**Results for crystals of space group Pmmn that contain tellurium: volume per atom, lattice parameter c and lattice parameter b**

We report the calculated volume per atom, lattice parameter c and lattice parameter b of 7 crystals of space group Pmmn that contain tellurium. All values come from PBEsol runs in the unnamed plane-wave code.

```
crystal    volume per atom (Å³)   c (Å)   b (Å)
HgTe4S                     29.8  7.2198  8.2536
Ge2TeS                     22.6  8.0065  5.6843
Mg2CdWTe6                  31.6  8.1185  8.9115
Hg2TeS                     23.7  8.1679  5.8426
Cd2TeS                     23.3  8.1928  5.7551
Sn2TeS                     27.4  8.4866  6.0792
Pb2TeS                     29.5  8.7328  6.2297
```

Ranked by lattice parameter b, the crystals fall in the same sequence as ranked by volume per atom. A nearly equal volume per atom does not imply a similar lattice parameter b: HgTe4S and Pb2TeS show 29.8 Å³ and 29.5 Å³, but 8.2536 Å and 6.2297 Å. Along the series Ge2TeS 5.6843 Å, Sn2TeS 6.0792 Å, Pb2TeS 6.2297 Å, where one element moves down its group, the lattice parameter b rises at each step.